## A comparison of density of states near the Fermi level and Fermi velocity for crystals with the rock-salt structure

Using PBE in FLEUR, the density of states near the Fermi level and Fermi velocity were calculated for 6 crystals with the rock-salt structure, and these values make up the table below. The mean atomic mass is included for comparison, and it is obtained from the chemical formula rather than from the calculations.

| crystal | mean atomic mass (u) | DOS within 0.2 eV of the Fermi level (states/eV per atom) | mean Fermi velocity (×10⁵ m/s) |
|---|---|---|---|
| TiSi | 38.0 | 0.30 | 3.4 |
| NbP | 61.9 | 0.75 | 6.7 |
| NbC | 52.5 | 0.37 | 8.0 |
| TiGe | 60.2 | 0.32 | 3.5 |
| PdSi | 67.3 | 0.54 | 9.4 |
| TiC | 29.9 | 0.15 | 5.7 |

There is a tendency in the table for a higher density of states near the Fermi level to go together with a higher mean atomic mass, even if not every crystal fits it. One exception can be seen when comparing NbP with PdSi. Although NbP has the higher density of states near the Fermi level (0.75 states/eV per atom against 0.54 states/eV per atom), its mean atomic mass of 61.9 u is lower than that of PdSi, which is 67.3 u. Moving down the group in TiC 0.15 states/eV per atom, TiSi 0.30 states/eV per atom, TiGe 0.32 states/eV per atom, where only one element is varied, the density of states near the Fermi level becomes larger with each step. The 3 crystals that contain titanium have a mean density of states near the Fermi level of 0.26 states/eV per atom, compared with 0.55 states/eV per atom for the rest. Of all the crystals in the table, NbP has the highest density of states near the Fermi level at 0.75 states/eV per atom, while TiC has the lowest density of states near the Fermi level at 0.15 states/eV per atom.